Here we look at 6 crystals of space group Cmmm that contain nitrogen. For each one, the lattice parameter c, mean nearest-neighbour distance and lattice parameter b were computed with PBEsol, using ABINIT 10.8.3, and the results are collected in the table.

| crystal | c (Å) | mean nearest-neighbour distance (Å) | b (Å) |
|---|---|---|---|
| Y2ScAlN4 | 3.25 | 2.2201 | 9.401 |
| ScAlIn2N4 | 3.18 | 2.1841 | 8.950 |
| ZrTi3N4 | 3.05 | 2.1247 | 8.606 |
| HfTi3N4 | 3.04 | 2.1279 | 8.579 |
| Ti3NbN4 | 3.00 | 2.1064 | 8.495 |
| ScAlGa2N4 | 3.02 | 2.0795 | 8.457 |

As a rough rule, crystals with a larger lattice parameter b also tend to have a larger mean nearest-neighbour distance. The trend breaks for ZrTi3N4 and HfTi3N4: ZrTi3N4 has a larger lattice parameter b (8.606 Å, against 8.579 Å for HfTi3N4), but the mean nearest-neighbour distance of ZrTi3N4 is smaller, at 2.1247 Å against 2.1279 Å. For mean nearest-neighbour distance, the table runs from 2.0795 Å for ScAlGa2N4 up to 2.2201 Å for Y2ScAlN4.